We report the surface energy and mean nearest-neighbour distance of 8 films with (100) faces that contain oxygen, calculated at the PBEsol level with CP2K 2026.2.

| crystal | crystal structure | film | surface energy (J/m²) | mean nearest-neighbour distance (Å) |
|---|---|---|---|---|
| RuWO4(100) | Cmmm | 10.2 Å | 1.765 | 1.91 |
| RuO2(100) | rutile | 4.5 Å | 1.741 | 1.90 |
| HfO2(100) | P4_2/nmc | 12.4 Å | 1.706 | 2.03 |
| CoPdO2(100) | R-3m | 4.8 Å | 1.296 | 1.88 |
| HfSnO4(100) | Cmmm | 10.2 Å | 1.145 | 2.03 |
| HfGeO4(100) | Cmmm | 9.7 Å | 1.072 | 1.92 |
| Sr2TiO4(100) | I4/mmm | 7.7 Å | 1.038 | 2.08 |
| VAlO4(100) | I-4m2 | 7.4 Å | 0.368 | 1.76 |

With 1.765 J/m², the surface energy of RuWO4(100) is the highest in the set. At the other end, VAlO4(100) has 0.368 J/m². The tabulated values show no consistent link between surface energy and mean nearest-neighbour distance.